# Volume per atom, formation energy, effective hole mass and density computed for crystals of space group P3m1 that contain sulfur

This table contains calculated values of the volume per atom, formation energy, effective hole mass and density for 15 crystals of space group P3m1 that contain sulfur. The calculations were made with r2SCAN+D3(BJ) in VASP 6.6.1.

```
crystal      volume per atom (Å³)  formation energy (eV/atom)  hole mass (mₑ)  density (g/cm³)
Ga4Tl4Se7S                  27.09                      −0.419           0.301             6.44
Mo4TeSe4S3                  20.00                      −0.778           1.136             6.39
In8Te4Se3S                  32.26                      −0.539           0.159             5.46
Sn3Se4S2                    25.15                      −0.476           0.636             5.40
GaIn3Te2SeS                 30.56                      −0.509           0.293             5.30
In8TeSe4S3                  29.15                      −0.650           0.333             5.19
Ga4In4Se7S                  26.59                      −0.648           0.440             5.16
In8Se5S3                    28.43                      −0.689           0.272             5.15
Ga2In2Se3S                  26.16                      −0.664           0.370             5.06
ZrHfS4                      22.71                      −1.876           0.821             4.85
Ga8Se5S3                    23.36                      −0.723           0.384             4.66
TiSn2Se2S4                  22.76                      −0.820           0.216             4.63
Ga3InS4                     22.58                      −0.779           0.456             4.16
Al4Se3S                     24.04                      −0.865           0.547             3.25
Al8Se5S3                    23.63                      −0.893           0.577             3.10
```

Mo4TeSe4S3 has the largest effective hole mass of the table, 1.136 mₑ, and In8Te4Se3S the smallest, 0.159 mₑ. A tendency is seen for the effective hole mass to be smaller in crystals whose volume per atom is larger. This does not hold for Ga4In4Se7S and TiSn2Se2S4. The volume per atom of Ga4In4Se7S is larger, 26.59 Å³ against 22.76 Å³, while its effective hole mass is larger, 0.440 mₑ against 0.216 mₑ. A further exception is found for Sn3Se4S2 and Ga8Se5S3: the volume per atom of Sn3Se4S2 is larger (25.15 Å³ against 23.36 Å³), yet its effective hole mass is larger than that of Ga8Se5S3 (0.636 mₑ against 0.384 mₑ). For Al8Se5S3 0.577 mₑ, Ga8Se5S3 0.384 mₑ, In8Se5S3 0.272 mₑ, differing only in one element taken down a group, each step lowers the effective hole mass.